For 10 crystals of two elements I computed the estimated Vickers hardness and Debye temperature with PBE in VASP, and the results are collected in the table below.

<table>
<tr><th>crystal</th><th>structure</th><th>estimated Vickers hardness (GPa)</th><th>elastic Debye temperature (K)</th></tr>
<tr><td>InAs</td><td>wurtzite</td><td>3.69</td><td>230</td></tr>
<tr><td>Sn3N4</td><td>P6_3/m</td><td>5.22</td><td>320</td></tr>
<tr><td>Si2Sn</td><td>I-4m2</td><td>6.49</td><td>376</td></tr>
<tr><td>Ge5C3</td><td>P-43m</td><td>14.26</td><td>549</td></tr>
<tr><td>Si7Ge</td><td>P-43m</td><td>9.21</td><td>570</td></tr>
<tr><td>Si7Ge</td><td>I-42m</td><td>9.23</td><td>571</td></tr>
<tr><td>Si7C</td><td>P-43m</td><td>11.11</td><td>692</td></tr>
<tr><td>SnC7</td><td>P-43m</td><td>29.48</td><td>1005</td></tr>
<tr><td>BP</td><td>R-3m</td><td>23.86</td><td>1051</td></tr>
<tr><td>SiC</td><td>P3m1</td><td>28.10</td><td>1145</td></tr>
</table>

There is a general tendency for the Debye temperature to be higher where the estimated Vickers hardness is higher, with some exceptions. The trend breaks for Ge5C3 relative to Si7Ge (I-42m), where a higher estimated Vickers hardness (14.26 GPa rather than 9.23 GPa) comes with a Debye temperature that is lower, namely 549 K rather than 571 K.